For 12 crystals of space group I4/mmm, the shear modulus, elastic constant C44, linear thermal expansion coefficient at 300 K and minimum optical phonon frequency were calculated with PET-OMAD-S using UPET and are given below.

| crystal | shear modulus (GPa) | C44 (GPa) | linear thermal expansion at 300 K (×10⁻⁶/K) | min. optical phonon at Γ (cm⁻¹) |
|---|---|---|---|---|
| Rb2HgO2 | 12 | 10 | 28.7 | 61 |
| Al3Ag | 26 | 22 | 26.2 | 111 |
| CaPd2Ge2 | 29 | 34 | 16.6 | 85 |
| AuPdSn | 30 | 25 | 16.5 | 54 |
| Al3W2 | 40 | 91 | 7.7 | 111 |
| LaC2 | 42 | 20 | 16.8 | 173 |
| CaPd2P2 | 52 | 59 | 14.1 | 78 |
| Nb2Mo | 54 | 42 | 6.2 | 172 |
| NbPd3 | 88 | 115 | 10.7 | 146 |
| W2Mo | 112 | 109 | 5.3 | 144 |
| VSi2 | 125 | 178 | 8.7 | 302 |
| Hf2TiN3 | 157 | 120 | 5.0 | 122 |

Crystals with a larger linear thermal expansion coefficient at 300 K tend to have a lower shear modulus. LaC2 departs from this trend: its linear thermal expansion coefficient at 300 K of 16.8 ×10⁻⁶/K exceeds the 16.5 ×10⁻⁶/K of AuPdSn, yet its shear modulus of 42 GPa is higher than the 30 GPa of AuPdSn.